We consider 10 crystals of space group I-4. Their band gaps were calculated with Quantum ESPRESSO at the LDA level and are listed below. The geometries entering these calculations come from an earlier relaxation with r2SCAN. The mean atomic mass is included for reference. It is derived from the formula, not from the calculations.

| crystal | band gap (eV) | mean atomic mass (u) |
|---|---|---|
| LiGeBO4 | 4.70 | 22.05 |
| KLaZrTiO6 | 2.58 | 41.31 |
| SiGeSn2O8 | 1.64 | 38.84 |
| Al4SeC2S | 1.39 | 30.37 |
| AlGaAg2S4 | 1.30 | 55.09 |
| Si9C | 0.67 | 26.48 |
| AlGaAg2Se4 | 0.56 | 78.54 |
| AlGaAg2Te4 | 0.51 | 102.86 |
| Hg2GeSe4 | 0.28 | 112.81 |
| AlGaAu2S4 | 0.26 | 77.36 |

The band gap ranges from 0.26 eV for AlGaAu2S4 to 4.70 eV for LiGeBO4. On the whole, the crystals with the larger band gap are those with the lower mean atomic mass. Compare KLaZrTiO6 with Si9C. The band gap is larger for KLaZrTiO6 (2.58 eV, against 0.67 eV), while the mean atomic mass of KLaZrTiO6 is higher (41.31 u, against 26.48 u). The band gap decreases at every step of the series AlGaAg2S4 1.30 eV, AlGaAg2Se4 0.56 eV, AlGaAg2Te4 0.51 eV, in which one element is replaced by the next one down its group. For the 3 crystals that contain oxygen, the band gap averages 2.97 eV, against 0.71 eV for the other crystals.

The band gaps obtained with LDA should be read with the understanding that they are usually smaller than measured ones.